Here, 8 crystals of space group Cm that contain oxygen are listed with their transverse speed of sound, minimum direct gap and volume per atom. Each value was computed with PBEsol in VASP.

| crystal | transverse speed of sound (km/s) | minimum direct gap (eV) | volume per atom (Å³) |
|---|---|---|---|
| CsPTeH2O3 | 1.735 | 2.7 | 18.9 |
| RbPTeH2O3 | 1.912 | 2.9 | 17.3 |
| LuGaO3 | 1.906 | 2.7 | 16.3 |
| KPTeH2O3 | 2.056 | 3.0 | 16.3 |
| NaPTeH2O3 | 1.934 | 2.9 | 15.0 |
| ThZrTiO6 | 3.071 | 3.4 | 13.6 |
| NbAl2SbO8 | 4.043 | 3.1 | 11.8 |
| Mg2SiSnO6 | 3.300 | 2.3 | 11.6 |

The highest transverse speed of sound in the table belongs to NbAl2SbO8 (4.043 km/s). The lowest transverse speed of sound belongs to CsPTeH2O3 (1.735 km/s). Most crystals with a higher transverse speed of sound show a smaller volume per atom. This does not have to hold for every pair. One exception can be seen when RbPTeH2O3 is compared with LuGaO3. RbPTeH2O3 has the higher transverse speed of sound, 1.912 km/s against 1.906 km/s. But its volume per atom is larger, 17.3 Å³ against 16.3 Å³. The mean transverse speed of sound differs between two groups. It is 1.909 km/s for the 4 crystals that contain phosphorus. It is 3.080 km/s for the others. In the series NaPTeH2O3 1.934 km/s, KPTeH2O3 2.056 km/s, RbPTeH2O3 1.912 km/s, CsPTeH2O3 1.735 km/s, one element is replaced by the next one down its group. The transverse speed of sound rises at some steps and falls at others.